# Computed Young's modulus, elastic constant C44, elastic constant C11 and elastic constant C12 for crystals of two elements

For 20 crystals of two elements, the Young's modulus, elastic constant C44, elastic constant C11 and elastic constant C12 were calculated in SIESTA 5.4.2 with AM05, and the table collects the results.

| crystal | structure | Young's modulus (GPa) | C44 (GPa) | C11 (GPa) | C12 (GPa) |
|---|---|---|---|---|---|
| CsBr | CsCl type | 21.58 | 6.78 | 30.81 | 6.16 |
| CuBr | zinc blende | 31.01 | 16.53 | 56.85 | 44.55 |
| LaS | rock salt | 111.74 | 23.93 | 215.26 | 24.19 |
| AlSb | wurtzite | 74.48 | 23.97 | 96.28 | 35.80 |
| YSb | rock salt | 97.44 | 24.07 | 167.19 | 17.72 |
| GaSb | wurtzite | 77.25 | 25.53 | 95.27 | 31.72 |
| InAs | zinc blende | 68.18 | 34.91 | 76.66 | 41.54 |
| SrPd2 | cubic Laves | 102.53 | 47.86 | 134.55 | 78.09 |
| TiO | Pm-3m | 160.58 | 49.83 | 321.76 | 175.34 |
| LiH | rock salt | 96.50 | 50.46 | 88.58 | 10.50 |
| SrO | rock salt | 152.40 | 58.72 | 182.87 | 47.37 |
| Ag3Au | Cu3Au type | 99.38 | 59.08 | 144.76 | 109.58 |
| La2O3 | P-3m1 | 130.87 | 69.13 | 217.00 | 119.16 |
| BSb | wurtzite | 200.99 | 71.52 | 226.08 | 44.21 |
| AlNi | R-3m | 184.84 | 72.42 | 252.78 | 107.49 |
| NbN | rock salt | 363.89 | 81.53 | 711.90 | 146.96 |
| AlCo | CsCl type | 300.83 | 155.03 | 306.20 | 138.73 |
| NbN | WC type | 560.27 | 231.89 | 604.51 | 214.89 |
| NbN | I4_1md | 610.67 | 232.04 | 744.31 | 159.91 |
| WN2 | P6_3/mmc | 591.44 | 237.49 | 610.26 | 196.83 |

A higher elastic constant C44 tended to go with a higher Young's modulus. One exception was InAs: its elastic constant C44 was higher than that of LaS (34.91 GPa against 23.93 GPa), yet its Young's modulus was lower (68.18 GPa against 111.74 GPa). Averaged over the 4 crystals that contain nitrogen, the elastic constant C44 was 195.74 GPa, compared with 49.36 GPa for the others. At the top of the range in elastic constant C44 stood WN2 with 237.49 GPa, and at the bottom CsBr with 6.78 GPa.